Exercise: minimum direct gap and surface energy across films that contain zirconium

The table below lists the calculated minimum direct gap and surface energy of 9 films that contain zirconium, obtained with PBEsol in SIESTA.

| crystal | crystal structure | film | minimum direct gap (eV) | surface energy (J/m²) |
|---|---|---|---|---|
| ZrO2(100) | P4_2/nmc | 7.2 Å | 3.39 | 1.2 |
| ZrHfO4(010) | P2_1/m | 7.2 Å | 3.54 | 1.2 |
| ZrSiO4(001) | I4_1/a | 5.2 Å | 4.10 | 1.2 |
| ZrS2(010) | P2_1/c | 12.7 Å | 0.98 | 1.1 |
| ZrTiO4(010) | P2_1/m | 7.2 Å | 3.36 | 0.8 |
| Ca2ZrSnS6(010) | P2_1/c | 3.5 Å | 1.06 | 0.8 |
| ZrHfS4(010) | P2_1/c | 12.5 Å | 0.87 | 0.6 |
| Ba2ZrS4(100) | I4/mmm | 12.3 Å | 0.93 | 0.5 |
| BaZrS3(11-20) | P3m1 | 6.7 Å | 1.94 | 0.2 |

Among the crystals, 5 contain sulfur. Their mean surface energy is 0.6 J/m², while that of the others is 1.1 J/m². Surface energy and minimum direct gap tend to move together here, a higher surface energy mostly coming with a larger minimum direct gap. ZrS2(010) runs against this trend. Its surface energy is higher than that of BaZrS3(11-20) (1.1 J/m² against 0.2 J/m²), yet its minimum direct gap is smaller (0.98 eV against 1.94 eV).